**Films that contain oxygen: ionisation energy and electron affinity**

What follows is a table of 19 films that contain oxygen. The ionisation energy and electron affinity in it were calculated at the PW91 level with SIESTA 5.4.2. The crystal structures were relaxed beforehand with PBEsol, not with the method used for these values.

```
crystal         crystal structure                    film  ionisation energy (eV)  electron affinity (eV)
RhAgO2(10-10)            P6_3/mmc                  13.2 Å                    4.69                   4.546
Li2MnO2(0001)               P-3m1                   5.2 Å                    1.73                   0.901
Ta2O5(010)                   Cmmm                  13.0 Å                    5.37                   4.537
MnO2(001)                    Pnma                   7.0 Å                    6.36                   5.851
Ga2O3(100)                   C2/m                  17.9 Å                    7.05                   4.871
SrZrO3(100)                  Pnma                  11.6 Å                    5.59                   2.006
HfO2(001)                  P2_1/c                   5.2 Å                    6.96                   2.673
Sr2ZrHfO6(100)               I4/m                   8.6 Å                    5.58                   1.740
ZrO2(100)                P4_2/nmc                   5.4 Å                    4.62                   2.056
VSnO4(100)                   Cmmm                   6.5 Å                    6.64                   6.145
Li2NbSbO6(010)               Amm2                   6.6 Å                    7.74                   5.554
Si2N2O(010)                Cmc2_1                  11.0 Å                    6.60                   3.460
Sc2TiSiO7(010)                 Cm                   8.7 Å                    6.19                   2.315
Ba2LaTaO6(010)               C2/m                   9.1 Å                    4.84                   2.500
ScAlSi2O7(001)                  –  9 Å, Sc at the surface                    3.10                   0.382
SnSiO4(110)                C222_1                  15.3 Å                    8.30                   5.729
Sr2HfRuO6(100)               I4/m                   5.6 Å                    3.81                   3.682
LaTaSi2O8(100)              I-4m2                   3.4 Å                    6.56                   4.898
Sc2O3(11-20)                  R3m                   8.5 Å                    5.10                   1.066
```

There is a general tendency for the electron affinity to be larger when the ionisation energy is higher, but it is a tendency, not a strict rule. Compare SrZrO3(100) with Sr2HfRuO6(100). Although SrZrO3(100) has the higher ionisation energy, 5.59 eV against 3.81 eV, its electron affinity of 2.006 eV is smaller than that of Sr2HfRuO6(100), 3.682 eV. We see the same kind of exception with Sc2TiSiO7(010) and RhAgO2(10-10). Although the ionisation energy of Sc2TiSiO7(010) is higher (6.19 eV against 4.69 eV), its electron affinity is smaller: 2.315 eV for Sc2TiSiO7(010) versus 4.546 eV for RhAgO2(10-10). Splitting the table helps here: 3 crystals contain scandium, with a mean electron affinity of 1.254 eV, while the others average 3.822 eV.